## Exercise: electron affinity and band gap of films that contain nitrogen

Each row of the table is one of 15 films that contain nitrogen. The columns give electron affinity and band gap, calculated with PBE+D3 and the program VASP. The geometries used here come from an earlier relaxation with PBEsol.

| crystal | crystal structure | film | electron affinity (eV) | band gap (eV) |
|---|---|---|---|---|
| MgGeN2(100) | Pna2_1 | 5.5 Å | 3.35 | 1.546 |
| Ga2AsN(11-20) | R3m | 7.1 Å | 4.35 | 0.528 |
| AlGaPN(11-20) | P3m1 | 8.7 Å | 4.13 | 0.839 |
| Ge3N4(0001) | P6_3/m | 7.7 Å | 5.17 | 0.793 |
| AlGaInN3(100) | P2_1 | 14.7 Å | 4.03 | 1.472 |
| Si2GeN4(010) | P2_1/m | 4.4 Å | 5.24 | 0.671 |
| GaAlN2(11-20) | P3m1 | 9.4 Å | 3.47 | 2.331 |
| MgSiN2(11-20) | R3m | 9.2 Å | 3.10 | 1.569 |
| AlN(11-20) | wurtzite | 9.3 Å | 2.86 | 2.985 |
| ZnGeN2(11-20) | R3m | 9.5 Å | 5.01 | 0.301 |
| Al2B2PN3(010) | Cm | 6.7 Å | 3.24 | 1.682 |
| Li3N(11-20) | P6/mmm | 12.6 Å | 2.87 | 0.745 |
| InN(110) | zinc blende | 14.1 Å | 4.85 | 0.327 |
| Ge2SiN4(010) | P2_1/m | 7.6 Å | 4.92 | 0.973 |
| Zn2NCl(010) | Pna2_1 | 10.9 Å | 4.05 | 2.184 |

The electron affinity and the band gap are roughly opposed here. A larger electron affinity generally comes with a smaller band gap. An example against the trend is Zn2NCl(010) compared with Li3N(11-20). With 4.05 eV against 2.87 eV, Zn2NCl(010) has the larger electron affinity. Its band gap, however, is larger: 2.184 eV against 0.745 eV. For AlGaPN(11-20) and Zn2NCl(010), the electron affinity is almost the same, at 4.13 eV and 4.05 eV. The band gap is clearly different. It is 0.839 eV for AlGaPN(11-20) and 2.184 eV for Zn2NCl(010). The largest band gap in the table belongs to AlN(11-20), at 2.985 eV. The smallest belongs to ZnGeN2(11-20), at 0.301 eV. Some crystals here contain aluminium, namely 5 of them. Their band gap averages 1.862 eV. The rest average 0.964 eV.